**Computed Fermi velocities for a set of crystals of the CdI2 type**

Calculated values of Fermi velocities are reported here for 7 crystals of the CdI2 type. They were obtained with FLEUR MaX-R8.1 at the LDA level. The crystal structures had previously been relaxed with PBEsol. Unlike the other columns, the mean atomic mass is obtained from the formula alone and not from the calculations.

| crystal | mean Fermi velocity (×10⁵ m/s) | mean atomic mass (u) |
|---|---|---|
| Ti2O | 3.55 | 37.2 |
| Cu2Au | 10.43 | 108.0 |
| Co2Ni | 3.20 | 58.9 |
| Ti2S | 2.22 | 42.6 |
| Co2Pt | 3.96 | 104.3 |
| Co2Pd | 3.72 | 74.8 |
| Ag2Au | 13.04 | 137.6 |

Across the table, the Fermi velocity is highest for Ag2Au (13.04 ×10⁵ m/s) and lowest for Ti2S (2.22 ×10⁵ m/s). On the whole, the mean atomic mass tends to be higher where the Fermi velocity is higher.

Ti2O and Co2Ni provide a counterexample. The Fermi velocity of Ti2O is higher (3.55 ×10⁵ m/s against 3.20 ×10⁵ m/s), but the mean atomic mass of Ti2O is lower (37.2 u against 58.9 u). Of the crystals listed, 3 contain cobalt. Their Fermi velocity averages 3.63 ×10⁵ m/s, whereas the remaining crystals average 7.31 ×10⁵ m/s. The values Co2Ni 3.20 ×10⁵ m/s, Co2Pd 3.72 ×10⁵ m/s, Co2Pt 3.96 ×10⁵ m/s show a monotonic increase in the Fermi velocity as the varying element descends its group.